# Table of surface energy and work function for films with (10-10) faces

Below are 11 films with (10-10) faces. For each, the surface energy and work function were calculated with PBE, using VASP 6.6.1.

```
crystal         crystal structure    film  surface energy (J/m²)  work function (eV)
HfN(10-10)              NiAs type   8.2 Å                    2.0                3.78
Ta2NbC3(10-10)              P-3m1   8.2 Å                    3.2                4.22
Zn(10-10)                     hcp  13.7 Å                    0.6                4.20
LiAlO2(10-10)                R-3m   8.2 Å                    3.3                6.00
AlGa(10-10)                  R-3m  10.1 Å                    0.6                4.07
K(10-10)                 P6_3/mmc  12.2 Å                    0.1                2.35
YIn2N3(10-10)               P-3m1   5.9 Å                    2.1                4.89
LiAg(10-10)                  R-3m   6.8 Å                    0.6                3.30
Ta2NbN3(10-10)              P-62c  13.6 Å                    3.0                4.50
MgIn5(10-10)                P-62m  20.2 Å                    0.3                3.88
CaGa2(10-10)             P6_3/mmc  15.7 Å                    1.2                4.40
```

On the whole, the surface energy is higher where the work function is larger. This is a tendency, not a law. Not every pair follows this. Zn(10-10) has a work function of 4.20 eV, and HfN(10-10) one of 3.78 eV. The surface energy of Zn(10-10) is lower, however, at 0.6 J/m² compared with 2.0 J/m². In work function, Ta2NbC3(10-10) and Zn(10-10) are nearly alike, at 4.22 eV and 4.20 eV. In surface energy they differ clearly, at 3.2 J/m² and 0.6 J/m².